Crystals that contain thallium: densities of states near the Fermi level

Using FLEUR and the PBE method, we computed the densities of states near the Fermi level for 9 crystals that contain thallium, and the table gathers them in one place. Before these calculations, each structure was relaxed with another method, PBEsol. Unlike the other columns, the mean atomic mass requires no calculation of the crystal. The formula alone fixes it.

```
crystal   structure  DOS within 0.2 eV of the Fermi level (states/eV per atom)  mean atomic mass (u)
TlNi2S2      I4/mmm                                                      0.896                    77
TlCu2S2      I4/mmm                                                      0.546                    79
TlCu2Se2     I4/mmm                                                      0.457                    98
TlPt5Si      P4/mmm                                                      0.455                   173
TlCu4Se3     P4/mmm                                                      0.335                    87
TlCu2Te2     I4/mmm                                                      0.326                   117
Li2MgTl     Heusler                                                      0.306                    61
Y2TlP3        P-6m2                                                      0.279                    79
LiTlCuAu      F-43m                                                      0.271                   118
```

There is no evident pattern connecting the mean atomic mass with the density of states near the Fermi level among these crystals. Of all the crystals in the table, TlNi2S2 has the highest density of states near the Fermi level, at 0.896 states/eV per atom, and LiTlCuAu has the lowest, at 0.271 states/eV per atom.